**Calculated density of states near the Fermi level, outward shift of the neighbours and defect formation energy of point defects in crystals that contain tungsten**

The table below lists the density of states near the Fermi level, outward shift of the neighbours and defect formation energy of 7 point defects in crystals that contain tungsten, as calculated with LDA in the unnamed plane-wave code.

```json
[
  {"crystal": "WSi2", "crystal structure": "I4/mmm", "defect": "W vacancy, cell of 26 atoms", "DOS within 0.4 eV of the Fermi level (states/eV per atom)": 0.159, "mean outward shift of neighbours (Å)": -0.029, "defect formation energy (eV)": 3.4},
  {"crystal": "WMoSi4", "crystal structure": "Cmmm", "defect": "Si vacancy (next to 3 Mo, 5 Si and 2 W), cell of 47 atoms", "DOS within 0.4 eV of the Fermi level (states/eV per atom)": 0.250, "mean outward shift of neighbours (Å)": -0.036, "defect formation energy (eV)": 2.9},
  {"crystal": "WMoN2", "crystal structure": "P3m1", "defect": "Mo vacancy (site 1 of 2), cell of 31 atoms", "DOS within 0.4 eV of the Fermi level (states/eV per atom)": 0.344, "mean outward shift of neighbours (Å)": 0.020, "defect formation energy (eV)": 1.1},
  {"crystal": "WB", "crystal structure": "I4_1/amd", "defect": "B vacancy, cell of 31 atoms", "DOS within 0.4 eV of the Fermi level (states/eV per atom)": 0.315, "mean outward shift of neighbours (Å)": -0.032, "defect formation energy (eV)": 0.5},
  {"crystal": "Ta2W2CN3", "crystal structure": "Cmm2", "defect": "C vacancy, cell of 31 atoms", "DOS within 0.4 eV of the Fermi level (states/eV per atom)": 0.311, "mean outward shift of neighbours (Å)": -0.010, "defect formation energy (eV)": 2.9},
  {"crystal": "W3Mo5N8", "crystal structure": "Pm", "defect": "Mo vacancy (site 4 of 5), cell of 31 atoms", "DOS within 0.4 eV of the Fermi level (states/eV per atom)": 0.362, "mean outward shift of neighbours (Å)": 0.021, "defect formation energy (eV)": 1.0},
  {"crystal": "Ti2NbWO8", "crystal structure": "Pm", "defect": "O vacancy (site 4 of 8), cell of 23 atoms", "DOS within 0.4 eV of the Fermi level (states/eV per atom)": 0.408, "mean outward shift of neighbours (Å)": 0.041, "defect formation energy (eV)": 6.0}
]
```

The density of states near the Fermi level ranges from 0.159 states/eV per atom for the W vacancy in WSi2 to 0.408 states/eV per atom for the O vacancy in Ti2NbWO8. As a rule, those crystals whose density of states near the Fermi level is higher also have an outward shift of the neighbours that is larger. An exception is the Si vacancy in WMoSi4 compared with the W vacancy in WSi2. Its density of states near the Fermi level is higher: 0.250 states/eV per atom versus 0.159 states/eV per atom. Its outward shift of the neighbours is smaller: -0.036 Å versus -0.029 Å.

Defect energies are for neutral defects, with atoms exchanged with the pure elements.